# Tabulated formation energy, density and mean nearest-neighbour distance for crystals of space group I4/mmm

For 13 crystals of space group I4/mmm, the formation energy, density and mean nearest-neighbour distance were calculated with PET-OMat-S in UPET, and the results are collected in the following table. The column of mean atomic masses is derived from the formulae and does not depend on the calculations.

| crystal | formation energy (eV/atom) | density (g/cm³) | mean nearest-neighbour distance (Å) | mean atomic mass (u) |
|---|---|---|---|---|
| ZrHf2CN2 | −1.565 | 11.14 | 2.279 | 81.37 |
| TaV2N3 | −1.025 | 9.31 | 2.034 | 54.14 |
| LaRh2Ge2 | −0.907 | 8.57 | 2.641 | 98.00 |
| BaAu2Se2 | −0.654 | 9.11 | 2.942 | 137.84 |
| ZrV2C3 | −0.467 | 6.05 | 2.060 | 38.19 |
| NbPd3 | −0.421 | 10.92 | 2.784 | 103.04 |
| Ni3Ru2Si10 | −0.346 | 5.18 | 2.379 | 43.94 |
| Zr2Cd | −0.125 | 7.25 | 3.126 | 98.29 |
| Cu2Pt | −0.116 | 13.59 | 2.553 | 107.39 |
| Be12Fe | −0.068 | 2.62 | 2.124 | 12.61 |
| Co6W | 0.085 | 10.98 | 2.476 | 76.78 |
| Al3Sn | 0.131 | 4.20 | 3.032 | 49.91 |
| Ag2PdH4 | 0.154 | 7.24 | 1.867 | 46.60 |

In general, a higher density is accompanied by a higher mean atomic mass, although the relation is not strict. The tendency does not hold for ZrHf2CN2 and BaAu2Se2. Here ZrHf2CN2 has the higher density (11.14 g/cm³, against 9.11 g/cm³ for BaAu2Se2), but its mean atomic mass, 81.37 u, is lower than the 137.84 u found for BaAu2Se2.

The atoms of BaAu2Se2 occupy more volume than those of ZrHf2CN2, with 25.1 Å³ per atom compared with 12.1 Å³. This is sufficient to make BaAu2Se2 the less dense of the two, even though its atoms are heavier. The comparison of Zr2Cd with Ag2PdH4 is instructive. With a density of 7.25 g/cm³ and 7.24 g/cm³, respectively, the two are almost alike in this respect, but their mean atomic masses of 98.29 u and 46.60 u are clearly distinct.